# Density and Poisson's ratio of crystals that contain carbon

The table below gives density and Poisson's ratio for 12 crystals that contain carbon. All values were obtained from PET-MAD-S 1.6 calculations carried out in UPET.

```
crystal      structure  density (g/cm³)  Poisson's ratio
Ge5PbC6           P3m1            6.872            0.198
Si3GeC2         Cmc2_1            3.866            0.201
HfSn5C6           P31m            7.272            0.267
NbW2CN2             Pm           12.324            0.294
TaNb2C3          P-6m2            8.512            0.300
Nb6Si2CN3         Amm2            7.101            0.302
HfSiC2          P6_3mc            7.301            0.308
Ta3Nb3C2N           P3           11.534            0.314
Zr2TaSi3C6        P3m1            5.554            0.325
Y2Re4SiGeC2       Amm2           11.068            0.327
TaMo3C4          Pm-3m           10.138            0.360
Si3Ge4Pb2C         R3m            5.840            0.360
```

Sorting the crystals by density does not bring any clear order into their Poisson's ratios.